**Computed lattice parameters a of crystals of the CsCl type**

For 19 crystals of the CsCl type, the table gives lattice parameters a. The values come from PBE+rVV10L calculations run in VASP. Only the mean atomic mass is not calculated. It is fixed by the formula.

| crystal | mean atomic mass (u) | a (Å) |
|---|---|---|
| AuPt | 196 | 3.21 |
| LaHg | 170 | 3.89 |
| TaRu | 141 | 3.16 |
| WMo | 140 | 3.17 |
| ScPt | 120 | 3.29 |
| AlPt | 111 | 3.08 |
| LaZn | 102 | 3.74 |
| NbAg | 100 | 3.29 |
| ScAg | 76 | 3.42 |
| TiRu | 74 | 3.07 |
| ScRu | 73 | 3.20 |
| ZrV | 71 | 3.35 |
| NiGe | 66 | 2.96 |
| RuSi | 65 | 2.93 |
| GaNi | 64 | 2.91 |
| AlRu | 64 | 3.00 |
| ZnNi | 62 | 2.88 |
| FeCo | 57 | 2.83 |
| AlNi | 43 | 2.89 |

The lattice parameter a is largest for LaHg and smallest for FeCo, at 3.89 Å and 2.83 Å respectively. As a rule, the entries with a larger lattice parameter a are also those with a higher mean atomic mass. The trend does not hold for ScAg and TaRu. Although the lattice parameter a of ScAg is larger (3.42 Å versus 3.16 Å), its mean atomic mass is lower (76 u versus 141 u). The tendency also fails for ZrV and AlPt. Although ZrV has the larger lattice parameter a of the two (3.35 Å versus 3.08 Å), its mean atomic mass is lower: 71 u against 111 u. For the 4 entries that contain nickel, the mean lattice parameter a comes to 2.91 Å, while the rest come to 3.24 Å. WMo and ScRu have nearly the same lattice parameter a, 3.17 Å and 3.20 Å, but clearly different mean atomic masses, 140 u and 73 u.